For 8 crystals that contain selenium, the band gaps given here come from LDA calculations run in VASP. Mean atomic masses are taken from the formulas, not from the calculations.

```
crystal,band gap (eV),mean atomic mass (u)
Nb4GaSe8 (F-43m),0.0,82.55
SnSe (Cmmm),0.0,98.84
MgSe (wurtzite),2.5,51.64
InSe (P-6m2),0.2,96.90
SnSe (zinc blende),0.0,98.84
GaCuSe2 (I-42d),0.2,72.80
InSe (C2/m),0.5,96.90
ZnSe (R3m),1.2,72.18
```

A larger band gap generally goes with a lower mean atomic mass across these crystals. InSe (P-6m2) and Nb4GaSe8 go against this tendency: InSe (P-6m2) has the larger band gap (0.2 eV against 0.0 eV), yet its mean atomic mass is higher (96.90 u against 82.55 u).